Crystals that contain fluorine: formation energy and band gap

For this exercise I calculated the formation energy and band gap of 19 crystals that contain fluorine with r2SCAN, running GPAW, and collected the results in the table below. Only the mean atomic mass is not a calculated result here. The formula determines it.

\begin{tabular}{lrrrr}
\hline
crystal & structure & formation energy (eV/atom) & mean atomic mass (u) & band gap (eV) \\
\hline
Ag3SF2 & Immm & -0.839 & 66 & 0.0 \\
Hg2IF & I4mm & -0.817 & 137 & 2.3 \\
CsWN2F & P4/mmm & -0.703 & 73 & 0.0 \\
Cs4CdNi3F12 & R-3m & -2.618 & 52 & 3.0 \\
K2SiF6 & Fm-3m & -3.373 & 24 & 8.6 \\
ZnF2 & rutile & -2.572 & 34 & 4.2 \\
Ag5Br4F & I4/mmm & -0.606 & 88 & 0.6 \\
Mg2FeF6 & Fm-3m & -2.442 & 24 & 0.0 \\
CaHF & P4/nmm & -2.430 & 20 & 3.1 \\
ScHgF4 & R-3m & -3.086 & 54 & 0.0 \\
RbO3F & R3m & -0.336 & 30 & 2.8 \\
CaF2 & fluorite & -4.225 & 26 & 8.0 \\
BaIF & P4/nmm & -3.266 & 94 & 4.5 \\
ZnF2 & Pbcn & -2.569 & 34 & 4.3 \\
NaPF4 & Cmcm & -2.524 & 22 & 4.1 \\
YOF & P4/nmm & -4.216 & 41 & 5.6 \\
Y3AlF12 & Im-3m & -4.190 & 33 & 7.4 \\
BaAgF6 & R-3m & -2.209 & 45 & 0.0 \\
SbF3 & Fm-3m & -2.016 & 45 & 4.1 \\
\hline
\end{tabular}

- Among the 3 crystals that contain silver, the band gap averages 0.2 eV. The remaining crystals average 3.9 eV.
- On the whole, formation energy falls as band gap rises in this table, though not in every case.
- Among the exceptions I count SbF3 and ScHgF4. Here the crystal with the larger band gap, SbF3 (4.1 eV against 0.0 eV), has the higher formation energy (-2.016 eV/atom against -3.086 eV/atom).